### Formation energy, density and lattice parameter a for a set of crystals of space group P3m1 that contain iodine

The table lists the formation energy, density and lattice parameter a of 8 crystals of space group P3m1 that contain iodine, calculated with PET-OMat-S+D3(BJ) in UPET 0.3.1. Unlike the other columns, the mean atomic mass was derived from the formula.

<table>
<tr><th>crystal</th><th>formation energy (eV/atom)</th><th>density (g/cm³)</th><th>a (Å)</th><th>mean atomic mass (u)</th></tr>
<tr><td>Ca2PI</td><td>-1.50</td><td>3.1</td><td>4.29</td><td>59.51</td></tr>
<tr><td>Ca2AsI</td><td>-1.48</td><td>3.5</td><td>4.39</td><td>70.49</td></tr>
<tr><td>Ca2SbI</td><td>-1.33</td><td>3.6</td><td>4.64</td><td>82.20</td></tr>
<tr><td>Ca2BiI</td><td>-1.21</td><td>4.4</td><td>4.72</td><td>104.01</td></tr>
<tr><td>CuAuI2</td><td>-0.16</td><td>7.2</td><td>4.31</td><td>128.58</td></tr>
<tr><td>AgAuI2</td><td>-0.24</td><td>7.6</td><td>4.37</td><td>139.66</td></tr>
<tr><td>PbI2</td><td>-0.94</td><td>6.1</td><td>4.55</td><td>153.67</td></tr>
<tr><td>BiTeI</td><td>-0.49</td><td>6.9</td><td>4.35</td><td>154.49</td></tr>
</table>

Within this table, the lattice parameter a cannot be inferred from the formation energy. The two show no clear trend. The series Ca2PI 4.29 Å, Ca2AsI 4.39 Å, Ca2SbI 4.64 Å, Ca2BiI 4.72 Å differs only in one element, taken from successive periods of the same group. The lattice parameter a increases throughout. Among the listed crystals, the lattice parameter a is largest for Ca2BiI (4.72 Å) and smallest for Ca2PI (4.29 Å).